For 17 crystals with the hcp structure, the mean nearest-neighbour distance and lattice parameter c were computed at the PBEsol level in GPAW 26.7.0 and are listed here.

| crystal | mean nearest-neighbour distance (Å) | c (Å) |
|---|---|---|
| Cs | 5.3410 | 8.784 |
| Na | 3.6828 | 6.189 |
| Bi | 3.4663 | 5.751 |
| Nb | 2.8313 | 5.172 |
| Ta | 2.8709 | 5.084 |
| W | 2.7521 | 4.888 |
| Mo | 2.7320 | 4.822 |
| Pt | 2.7290 | 4.695 |
| Al | 2.8325 | 4.676 |
| Pd | 2.7219 | 4.568 |
| Re | 2.7306 | 4.443 |
| Cr | 2.4609 | 4.387 |
| Ru | 2.6310 | 4.249 |
| Cu | 2.5308 | 4.132 |
| Ni | 2.4495 | 4.021 |
| Mn | 2.4413 | 3.973 |
| Fe | 2.3902 | 3.861 |

There was a general trend in the table for the lattice parameter c to be larger when the mean nearest-neighbour distance was larger. Comparing Al with W gave an exception. Al had a larger mean nearest-neighbour distance, 2.8325 Å against 2.7521 Å, and still a lattice parameter c that was smaller, 4.676 Å against 4.888 Å.